The values in the table are computed ones: the density, longitudinal speed of sound and transverse speed of sound of 15 crystals of space group P3m1, from PET-OMat-S runs in UPET 0.3.1.

<table>
<tr><th>crystal</th><th>density (g/cm³)</th><th>longitudinal speed of sound (km/s)</th><th>transverse speed of sound (km/s)</th></tr>
<tr><td>HfMo2CN2</td><td>10.48</td><td>6.133</td><td>2.873</td></tr>
<tr><td>Ta2Mo4CN5</td><td>10.97</td><td>7.348</td><td>4.231</td></tr>
<tr><td>InAu2PdSb</td><td>10.93</td><td>2.906</td><td>0.975</td></tr>
<tr><td>HfTiNbN3</td><td>9.25</td><td>6.842</td><td>3.700</td></tr>
<tr><td>TiV2MoN4</td><td>6.75</td><td>9.552</td><td>5.780</td></tr>
<tr><td>Fe2NCl</td><td>5.02</td><td>4.771</td><td>2.605</td></tr>
<tr><td>MgBeCd2S4</td><td>3.58</td><td>4.669</td><td>2.076</td></tr>
<tr><td>Co2AgRh</td><td>10.07</td><td>4.939</td><td>2.531</td></tr>
<tr><td>Ti4MoAs4C</td><td>6.41</td><td>5.790</td><td>3.054</td></tr>
<tr><td>Al5InP6</td><td>2.77</td><td>6.944</td><td>3.928</td></tr>
<tr><td>TiVCN</td><td>5.44</td><td>9.535</td><td>5.508</td></tr>
<tr><td>Mg2HgTe2S</td><td>4.76</td><td>3.481</td><td>1.737</td></tr>
<tr><td>AlCoAg</td><td>7.41</td><td>4.707</td><td>2.333</td></tr>
<tr><td>Cr2W2P3N</td><td>9.51</td><td>5.819</td><td>3.337</td></tr>
<tr><td>Al2InP3</td><td>3.21</td><td>6.301</td><td>3.542</td></tr>
</table>

The transverse speed of sound spans the range from 0.975 km/s for InAu2PdSb to 5.780 km/s for TiV2MoN4. The transverse speed of sound and the longitudinal speed of sound broadly move together here. Where the transverse speed of sound is higher, the longitudinal speed of sound is mostly higher too. An example that breaks the trend is Fe2NCl, which has a higher transverse speed of sound than Co2AgRh (2.605 km/s and 2.531 km/s) but a longitudinal speed of sound that is lower (4.771 km/s and 4.939 km/s). The mean transverse speed of sound is 4.511 km/s among the 4 crystals that contain titanium and 2.743 km/s among the rest. These results do not establish that all of the crystals can be made. Some of them have so far existed only on paper.